Calculations with HSE03 in VASP 6.6.1 gave the minimum direct gaps of 11 crystals that contain lead. The table shows the results. These calculations start from structures relaxed beforehand with r2SCAN. The column for mean atomic mass does not come from the calculations. It is taken from the formula.

| crystal | structure | mean atomic mass (u) | minimum direct gap (eV) |
|---|---|---|---|
| ZnPb3Se2S2 | Cm | 114 | 1.85 |
| HfTiPb2O6 | I4mm | 74 | 3.66 |
| Pb3Te2S | I4/mmm | 151 | 0.61 |
| WPb3O6 | Fm-3m | 90 | 1.10 |
| TlPbI3 | Cmcm | 158 | 2.67 |
| Ti2SnPbO6 | P4/mmm | 52 | 2.08 |
| Sc2PbB2O7 | R32 | 36 | 5.40 |
| PbTe | rock salt | 167 | 1.03 |
| Li2PbO2 | C2/c | 51 | 3.41 |
| HfTiPb2O6 | Amm2 | 74 | 3.62 |
| SrTi2PbO6 | P4/mmm | 49 | 3.05 |

The minimum direct gap tends to fall as the mean atomic mass rises. When the mean atomic mass is higher, the minimum direct gap is mostly smaller. HfTiPb2O6 (I4mm) and SrTi2PbO6 break the pattern. The mean atomic mass is 74 u for HfTiPb2O6 (I4mm) and 49 u for SrTi2PbO6. The minimum direct gap is 3.66 eV for HfTiPb2O6 (I4mm) and 3.05 eV for SrTi2PbO6, so that of HfTiPb2O6 (I4mm) is larger. TlPbI3 and WPb3O6 also break the trend. TlPbI3 has the higher mean atomic mass, 158 u compared with 90 u. But its minimum direct gap, 2.67 eV, is larger than the 1.10 eV of WPb3O6. The 7 crystals that contain oxygen have a mean minimum direct gap of 3.19 eV. The others have a mean of 1.54 eV. The minimum direct gap is largest for Sc2PbB2O7, at 5.40 eV. It is smallest for Pb3Te2S, at 0.61 eV.